Using rev-vdW-DF2 as implemented in VASP 6.6.1, we obtain the density and volume per atom of 14 crystals of space group Pmma, shown in the table. Unlike the other columns, the mean atomic mass comes directly from the formula rather than from the calculations.

| crystal | mean atomic mass (u) | density (g/cm³) | volume per atom (Å³) |
|---|---|---|---|
| WMoTe4 | 131.70 | 8.60 | 25.417 |
| ReWO6 | 58.26 | 7.71 | 12.542 |
| WTeO6 | 50.93 | 6.86 | 12.320 |
| WMoS4 | 68.01 | 6.30 | 17.918 |
| WSnO5 | 54.65 | 6.11 | 14.843 |
| InBSb2 | 92.29 | 5.78 | 26.522 |
| ScBSb2 | 74.82 | 5.70 | 21.799 |
| ZnCuO2 | 40.23 | 5.33 | 12.529 |
| BSbN2 | 40.15 | 5.22 | 12.762 |
| CuGeO3 | 36.83 | 5.05 | 12.109 |
| SiSn | 73.40 | 4.47 | 27.293 |
| InAlN2 | 42.45 | 4.16 | 16.953 |
| CuSiO3 | 27.93 | 3.99 | 11.616 |
| GaBN2 | 27.14 | 3.79 | 11.878 |

In most cases, the crystal with the higher density also has the higher mean atomic mass. Compared with InBSb2, ReWO6 has a higher density (7.71 g/cm³ against 5.78 g/cm³) but a lower mean atomic mass (58.26 u against 92.29 u), contrary to the trend.

Density is the mean atomic mass over the volume per atom. For InBSb2, the volume per atom of 26.522 Å³, against 12.542 Å³ for ReWO6, outweighs the heavier atoms, so InBSb2 is the less dense crystal. Separating the 5 crystals that contain tungsten from the rest gives mean values of density of 7.12 g/cm³ and 4.83 g/cm³, respectively.